We calculated densities of states near the Fermi level for 10 crystals that contain gallium. The method was PBEsol, and the program was FLEUR. All structures come from an earlier relaxation with PBE. The mean atomic mass is not a result of the calculations. It follows from the formula.

```
crystal,structure,DOS within 0.2 eV of the Fermi level (states/eV per atom),mean atomic mass (u)
Sr2GaCdBi4,I-4m2,0.3,149
Nb3Ga2,P4/mbm,0.4,84
GaIn3Bi4,P-43m,0.1,156
Nb3Ga,Pm-3n,1.6,87
Ga3InSbP3,Pmm2,0.0,67
GaSb,P4/mmm,0.4,96
Ta3Ga2,P4/mbm,0.3,136
GaBi,zinc blende,0.1,139
LiGa2AgSi2,P-3m1,0.2,52
CaGa2Sb2,R-3m,0.1,85
```

Nb3Ga has the highest density of states near the Fermi level in the table, at 1.6 states/eV per atom. Ga3InSbP3 has the lowest, at 0.0 states/eV per atom. No clear pattern links the density of states near the Fermi level to the mean atomic mass in this set.